## Films that contain manganese compared by mean nearest-neighbour distance, maximum atomic spin moment and density of states near the Fermi level

What follows is a table of 19 films that contain manganese. For each, the mean nearest-neighbour distance, maximum atomic spin moment and density of states near the Fermi level come from calculations with PBE, carried out in the unnamed plane-wave code.

| crystal | crystal structure | film | mean nearest-neighbour distance (Å) | max. spin moment of an atom (μB) | DOS within 0.2 eV of the Fermi level (states/eV per atom) |
|---|---|---|---|---|---|
| Mn3Fe3Si4Ge8(100) | – | 9 Å, Si at the surface | 2.3797 | 2.2 | 0.609 |
| MnFeGe2(001) | P2_1 | 9.4 Å | 2.4143 | 2.4 | 0.652 |
| Mn3Fe3Ge8Pb4(100) | – | 9 Å, Pb at the surface | 2.5275 | 2.6 | 0.764 |
| LaMn2Si2(101) | I4/mmm | 7.5 Å | 2.4709 | 2.6 | 0.828 |
| Mn3Fe3Ge8Sn4(100) | – | 9 Å, Sn at the surface | 2.5310 | 2.7 | 0.825 |
| LuMnCoSi2(100) | I-4m2 | 7.7 Å | 2.4067 | 3.0 | 0.885 |
| VMnO4(100) | Pmn2_1 | 7.2 Å | 1.7670 | 3.0 | 0.198 |
| MnAl2Ni(110) | P4/mmm | 5.9 Å | 2.4862 | 3.1 | 0.794 |
| Mn3Ga2Fe3(111) | – | 8 Å, Mn at the surface | 2.5735 | 3.2 | 1.030 |
| MnTe2(001) | – | 8 Å, Mn at the surface | 2.6388 | 3.3 | 0.420 |
| Mn2Fe3Ni5(101) | – | 10 Å, Mn at the surface | 2.4788 | 3.4 | 0.748 |
| TaMn(100) | Cmmm | 9.6 Å | 2.5485 | 3.5 | 0.841 |
| MnFeNi(110) | I4mm | 3.5 Å | 2.4225 | 3.6 | 1.056 |
| MnFeCo5(100) | – | 8 Å, Mn at the surface | 2.4025 | 3.7 | 1.112 |
| Mn3Ga2InNi6(10-10) | P-3m1 | 3.6 Å | 2.3872 | 3.7 | 0.565 |
| MnPt3(111) | Cu3Au type | 11.3 Å | 2.7453 | 4.0 | 0.912 |
| Mn3CdTe4(10-10) | P-3m1 | 11.0 Å | 2.8317 | 4.1 | 0.542 |
| CaMn5S6(100) | C2/m | 16.6 Å | 2.4965 | 4.2 | 0.426 |
| Mn2In4Te3Se3(110) | – | 9 Å, Mn at the surface | 2.8611 | 4.4 | 0.433 |

The density of states near the Fermi level ranges from 0.198 states/eV per atom for VMnO4(100) up to 1.112 states/eV per atom for MnFeCo5(100). The maximum atomic spin moment does not appear to follow the density of states near the Fermi level in any clear way for this set of crystals. The crystals LaMn2Si2(101) and TaMn(100) have nearly the same density of states near the Fermi level, 0.828 states/eV per atom and 0.841 states/eV per atom, yet their maximum atomic spin moment differs clearly: 2.6 μB against 3.5 μB.